# Calculated band gap and layer spacing of sheets that contain tellurium

This table holds calculated band gap and layer spacing for 9 sheets that contain tellurium. The method was LDA, and the program was GPAW 26.7.0.

```
crystal                      form  band gap (eV)  layer spacing (Å)
CoTe2        parallel, Te over Co           0.00              5.787
HfTeS     turned 180°, Te over Hf           0.00              6.323
B2TeC         parallel, B over Te           0.00              6.145
WTeS        turned 180°, S over W           0.18              6.471
BiSbTe3                  2 layers           0.38              9.936
Bi2Te2Se     parallel, Te over Bi           0.49             10.122
GaInTe2   turned 180°, Te over In           0.76              8.460
GaInTeSe                 3 layers           0.86              8.156
MoTe2     turned 180°, Te over Te           1.12              7.720
```

In most cases, where the band gap is larger, the layer spacing is larger. MoTe2 goes against this. Its band gap is larger than that of BiSbTe3 (1.12 eV against 0.38 eV). Yet its layer spacing is smaller (7.720 Å against 9.936 Å). The same break in the trend appears for GaInTeSe and Bi2Te2Se. The band gap of GaInTeSe (0.86 eV) is larger than that of Bi2Te2Se (0.49 eV). Even so, the layer spacing of GaInTeSe (8.156 Å) is smaller than that of Bi2Te2Se (10.122 Å).